A table of elastic constant C13 and maximum zone-centre phonon frequency without LO shift for crystals that contain indium

The values in the table are the elastic constant C13 and maximum zone-centre phonon frequency without LO shift of 9 crystals that contain indium, each calculated with MACE-MPA-0 in MACE.

| crystal | structure | C13 (GPa) | max. phonon at Γ, no LO shift (cm⁻¹) |
|---|---|---|---|
| Y6ZnInC2 | P4/mmm | 39.80 | 442 |
| Sc2GaInO6 | P-3m1 | 76.34 | 588 |
| YScIn2N4 | R-3m | 67.81 | 491 |
| SrInSn | P6_3/mmc | 20.77 | 153 |
| Al2GaInO6 | P-6m2 | 81.00 | 829 |
| InCuAu | P3m1 | 61.32 | 157 |
| In2CS | P3m1 | 15.23 | 445 |
| In2CuSn3 | P6_3/mmc | 36.58 | 138 |
| TiIn3O6 | R3 | 99.58 | 487 |

At one end of the range was TiIn3O6, with an elastic constant C13 of 99.58 GPa. At the other was In2CS, with 15.23 GPa. The elastic constant C13 and the maximum zone-centre phonon frequency without LO shift tended to go up together in this table. A counterexample came from InCuAu and In2CS: with 61.32 GPa the elastic constant C13 of InCuAu was higher than the 15.23 GPa of In2CS, but its maximum zone-centre phonon frequency without LO shift of 157 cm⁻¹ was lower than 445 cm⁻¹. A similar departure appeared when TiIn3O6 was set beside Sc2GaInO6. Although the elastic constant C13 of TiIn3O6 was higher, at 99.58 GPa to 76.34 GPa, its maximum zone-centre phonon frequency without LO shift was lower, at 487 cm⁻¹ against 588 cm⁻¹. Averaged over the 3 crystals that contain oxygen, the elastic constant C13 came to 85.64 GPa. For the others it was 40.25 GPa.